## Tabulated density, Poisson's ratio and longitudinal speed of sound of crystals that contain tantalum

The table below lists the density, Poisson's ratio and longitudinal speed of sound of 16 crystals that contain tantalum, calculated with r2SCAN in the unnamed plane-wave code. The mean atomic mass requires no calculation, since it is determined by the formula alone.

| crystal | density (g/cm³) | Poisson's ratio | longitudinal speed of sound (km/s) | mean atomic mass (u) |
|---|---|---|---|---|
| TaW3 (P4_2/mmc) | 18.33 | 0.33 | 4.854 | 183.1 |
| TiTaW2 (P4mm) | 14.99 | 0.35 | 4.508 | 149.1 |
| TaW2MoC4 (Pmm2) | 13.50 | 0.23 | 7.112 | 86.6 |
| TaCo2Rh (P4/mmm) | 13.17 | 0.26 | 6.032 | 100.4 |
| Ta2NbC3 (I4/mmm) | 12.17 | 0.21 | 7.283 | 81.8 |
| Ta2MoCN2 (Amm2) | 12.15 | 0.25 | 6.865 | 83.0 |
| Ta3Mo3CN5 (P2) | 12.04 | 0.24 | 7.445 | 76.1 |
| TaC (zinc blende) | 11.50 | 0.33 | 5.578 | 96.5 |
| TaNbC (P3m1) | 11.33 | 0.28 | 6.143 | 95.3 |
| TaNbCN (Pmm2) | 11.18 | 0.25 | 7.130 | 75.0 |
| Ta2SeSN2 (P4mm) | 10.37 | 0.36 | 5.311 | 83.5 |
| TaVC2 (P-3m1) | 10.05 | 0.24 | 7.348 | 64.0 |
| TaSiC2 (R3m) | 7.89 | 0.29 | 6.669 | 58.3 |
| TaV2B6 (R-3m) | 7.74 | 0.19 | 8.901 | 38.6 |
| Rb2TaNbO6 (P4/mmm) | 6.83 | 0.23 | 7.413 | 54.1 |
| TaNbP2O10 (P4mm) | 4.90 | 0.27 | 6.678 | 35.4 |

The Poisson's ratio and the longitudinal speed of sound tend to move in opposite directions: where the Poisson's ratio is higher, the longitudinal speed of sound is mostly lower. One counterexample is Ta3Mo3CN5, whose Poisson's ratio of 0.24 is higher than that of Ta2NbC3 (0.21). Its longitudinal speed of sound of 7.445 km/s is nevertheless higher than the 7.283 km/s found for Ta2NbC3.